We calculated the band gaps of 9 crystals that contain sodium with revPBE, using Elk 10.4.9, and collect the results here. All calculations start from structures relaxed with PBE. Unlike the other columns, the mean atomic mass is taken from the formula rather than calculated. Whether all of these crystals can actually be made is not something these calculations tell us. Some exist only on paper.

```
crystal             mean atomic mass (u)  band gap (eV)
NaLaSO (P4/nmm)                     52.5          3.262
NaBiS2 (P4/mmm)                     74.0          0.000
KNaTa2O6 (P4/mmm)                   52.0          2.270
CsNaTa2O6 (P4/mmm)                  61.4          2.128
NaYS2 (R-3m)                        44.0          2.382
NaBiSe2 (P4/mmm)                    97.5          0.000
KNa2PS4 (I-42m)                     30.5          2.728
NaBiTe2 (P4/mmm)                   121.8          0.000
Na2Ca2SbAs (Pmm2)                   53.8          0.000
```

- Crystals with a higher mean atomic mass mostly have a smaller band gap, though the trend is not strict.
- One exception is NaLaSO, with a mean atomic mass of 52.5 u and a band gap of 3.262 eV, compared with NaYS2, with a mean atomic mass of 44.0 u and a band gap of 2.382 eV. Its mean atomic mass is higher, but its band gap is larger.
- Taking only the 3 crystals that contain bismuth, the mean band gap is 0.000 eV. The remaining crystals average 2.128 eV.